The table lists the density of states near the Fermi level and Fermi velocity of 10 crystals of two elements, all calculated with PBEsol in SIESTA. The geometries are those obtained by relaxing each crystal with r2SCAN.

| crystal | DOS within 0.2 eV of the Fermi level (states/eV per atom) | mean Fermi velocity (×10⁵ m/s) |
|---|---|---|
| Au3Si (Fm-3m) | 0.2 | 11.798 |
| WMo (Cmme) | 0.5 | 7.319 |
| Ag3W (Cu3Au type) | 2.1 | 1.793 |
| AlMo3 (Immm) | 0.7 | 3.792 |
| NbGe2 (I4/mmm) | 0.3 | 6.844 |
| WMo3 (P2/m) | 0.6 | 7.100 |
| NbN (wurtzite) | 0.3 | 3.173 |
| AlRu3 (Immm) | 0.9 | 3.182 |
| ZnCu (CsCl type) | 0.2 | 13.615 |
| TaW (Cmme) | 0.7 | 5.870 |

The 4 crystals that contain tungsten have a mean density of states near the Fermi level of 1.0 states/eV per atom, the others one of 0.4 states/eV per atom. Crystals with a higher Fermi velocity mostly have a lower density of states near the Fermi level. TaW and NbN go against the tendency. With 5.870 ×10⁵ m/s against 3.173 ×10⁵ m/s, the Fermi velocity of TaW is higher, while its density of states near the Fermi level, 0.7 states/eV per atom, is higher than that of NbN, 0.3 states/eV per atom.